### Calculated mean nearest-neighbour distance and band gap of crystals that contain gallium

The table lists the mean nearest-neighbour distance and band gap of 19 crystals that contain gallium, as calculated with r2SCAN in GPAW 26.7.0. The mean atomic mass is derived from the chemical formula rather than from the calculations.

| crystal | structure | mean nearest-neighbour distance (Å) | band gap (eV) | mean atomic mass (u) |
|---|---|---|---|---|
| Al2GaP3 | P3m1 | 2.371 | 1.91 | 36 |
| GaNi | CsCl type | 2.494 | 0.00 | 64 |
| MnCrGa | I4mm | 2.423 | 0.00 | 59 |
| GaInSb2 | P3m1 | 2.703 | 0.00 | 107 |
| Al5Ga3As7P | Cm | 2.437 | 1.80 | 56 |
| GaP | wurtzite | 2.370 | 1.74 | 50 |
| GaCd2CuSe4 | I-42m | 2.492 | 0.53 | 84 |
| GaTlS2 | I222 | 2.566 | 0.95 | 85 |
| GaSe | P6_3/mmc | 2.659 | 0.00 | 74 |
| Ga3AlN4 | Pm-3m | 2.096 | 1.35 | 37 |
| Ga3AlN4 | P3m1 | 1.935 | 2.78 | 37 |
| CaLiGaAs2 | P3m1 | 2.575 | 0.00 | 53 |
| AlGa3 | Cu3Au type | 2.898 | 0.00 | 59 |
| Ga3InAsP3 | P3m1 | 2.409 | 1.14 | 61 |
| GaInSbAs | Ima2 | 2.585 | 0.00 | 95 |
| Ga2SbP | P-4m2 | 2.473 | 0.55 | 73 |
| GaPt | P2_13 | 2.602 | 0.00 | 132 |
| Ga2InP3 | P3m1 | 2.396 | 1.38 | 58 |
| AlGa2InAsP3 | Pm | 2.403 | 1.36 | 56 |

AlGa3 shows the largest mean nearest-neighbour distance of the table and Ga3AlN4 (P3m1) the smallest. Where the mean nearest-neighbour distance is larger, the band gap is usually smaller. One exception is given by GaTlS2 and MnCrGa, with values of mean nearest-neighbour distance of 2.566 Å and 2.423 Å and values of band gap of 0.95 eV and 0.00 eV. Here the crystal with the larger mean nearest-neighbour distance, GaTlS2, has the larger band gap.